**Table of change in volume per atom, density of states near the Fermi level, distance to the site's neighbours and maximum atomic spin moment for point defects in crystals that contain iron**

We look at 9 point defects in crystals that contain iron in this table. The change in volume per atom, density of states near the Fermi level, distance to the site's neighbours and maximum atomic spin moment were calculated with PBE, using the unnamed plane-wave code.

```
crystal     crystal structure                                           defect  change in volume (%)  DOS within 0.4 eV of the Fermi level (states/eV per atom)  mean distance to neighbours (Å)  max. spin moment of an atom (μB)
FeCo6Pt7               P4/mmm                                         14.3% Pb                   5.1                                                      1.222                             2.89                             3.053
FePd                     R-3m                       Mn-doped, cell of 32 atoms                   0.6                                                      0.966                             2.74                             3.667
Fe2Ni2CuAu                 Pm                                           25% Zn                  −1.9                                                      0.862                             2.62                             2.656
Fe3Co2Ni               P4/mmm                                         11.1% Pt                   0.8                                                      0.915                             2.58                             2.832
Fe5Co2                   Fmmm  25% Pt, +1.2% biaxial strain in the (001) plane                   1.9                                                      0.967                             2.55                             2.716
MnFe2Ni9                 Cmmm                       Cu-doped, cell of 24 atoms                   0.4                                                      0.803                             2.53                             3.290
FeSb3                    Im-3                       Sn-doped, cell of 32 atoms                   0.3                                                      0.731                             2.51                             1.002
Fe5Co                    Cmmm                                           25% Ni                  −0.1                                                      0.962                             2.46                             2.508
Fe4AsP                   P4mm                       Ge-doped, cell of 24 atoms                  −1.0                                                      0.999                             2.46                             2.216
```

In most cases a larger distance to the site's neighbours goes with a larger maximum atomic spin moment. Fe2Ni2CuAu with 25% Zn and Cu-doped MnFe2Ni9 break the pattern. Fe2Ni2CuAu with 25% Zn has the larger distance to the site's neighbours, at 2.62 Å against 2.53 Å. Its maximum atomic spin moment, 2.656 μB, is smaller than the 3.290 μB of Cu-doped MnFe2Ni9.